## Exercise: comparing change in volume per atom, distance to the site's neighbours and substitution energy across gallium-doped crystals

Here are 15 gallium-doped crystals together with their change in volume per atom, distance to the site's neighbours and substitution energy. These values are calculated, not measured: the method is PBEsol, and the program is VASP.

```
crystal     crystal structure                      defect  change in volume (%)  mean distance to neighbours (Å)  substitution energy (eV)
SiGe                    I-4m2  Ga-doped, cell of 30 atoms                 0.449                            2.414                       0.4
Cd3Hg3SeS5               P3m1  Ga-doped, cell of 36 atoms                -0.647                            2.330                      -0.7
MgZn3O4                  P3m1  Ga-doped, cell of 48 atoms                 0.470                            1.890                      -0.3
CoSi2                fluorite  Ga-doped, cell of 24 atoms                 1.057                            2.361                       0.8
ScZr2InN4                 R3m  Ga-doped, cell of 32 atoms                -1.406                            2.234                      -0.4
Hf4Al3                 P6/mmm  Ga-doped, cell of 28 atoms                -0.370                            2.905                      -0.3
Zr2HfSiO8                 I-4  Ga-doped, cell of 48 atoms                 0.836                            1.853                       4.8
CdSnO3                    R32  Ga-doped, cell of 30 atoms                -1.598                            2.095                      -0.9
SiC               zinc blende  Ga-doped, cell of 32 atoms                 1.155                            1.997                       2.6
AlSb              zinc blende  Ga-doped, cell of 32 atoms                -0.158                            2.655                       0.0
CsRbSCl6                F-43m  Ga-doped, cell of 36 atoms                -0.442                            2.377                      -2.7
BeGeAs2                   R3m  Ga-doped, cell of 28 atoms                -0.132                            2.444                      -0.3
MgZnSi2O6                  R3  Ga-doped, cell of 40 atoms                 1.687                            1.988                       1.8
HgCdTe2                  P3m1  Ga-doped, cell of 36 atoms                -0.293                            2.698                       0.1
MgPbSeS                   R3m  Ga-doped, cell of 28 atoms                -1.892                            2.896                       0.8
```

Now compare change in volume per atom with substitution energy. On the whole, the crystals with a larger change in volume per atom are also the ones whose substitution energy is higher. An exception appears with Ga-doped MgZn3O4 and Ga-doped MgPbSeS. Although Ga-doped MgZn3O4 has the larger change in volume per atom (0.470 % against -1.892 %), its substitution energy of -0.3 eV is lower than the 0.8 eV of Ga-doped MgPbSeS. Among the crystals, 5 contain silicon. Their substitution energy averages 2.1 eV, and that of the other crystals averages -0.5 eV.